Using LDA in CP2K 2026.2, we calculated the band gaps of 12 crystals of space group R3c that contain oxygen, and the results are listed below. For the record, r2SCAN was used to relax the crystal structures before these values were calculated. For mean atomic mass, the formula is all that is needed, so this column is not a calculated property.

| crystal | band gap (eV) | mean atomic mass (u) |
|---|---|---|
| AlBiO3 | 2.6 | 57 |
| MnFeO3 | 0.0 | 32 |
| BiFeO3 | 1.0 | 63 |
| ZrMnO3 | 1.9 | 39 |
| ScInO3 | 2.7 | 42 |
| YScO3 | 4.4 | 36 |
| ScBiO3 | 3.0 | 60 |
| TiMnO3 | 1.1 | 30 |
| AlGaO3 | 3.8 | 29 |
| ScAlO3 | 4.6 | 24 |
| VMnO3 | 0.0 | 31 |
| TiAlO3 | 0.0 | 25 |

For these crystals, mean atomic mass and band gap do not follow each other in any clear way. On average, the band gap is 3.7 eV for the 4 crystals that contain scandium, and 1.3 eV for the others.

As is typical for LDA, the calculated band gaps tend to be smaller than measured values.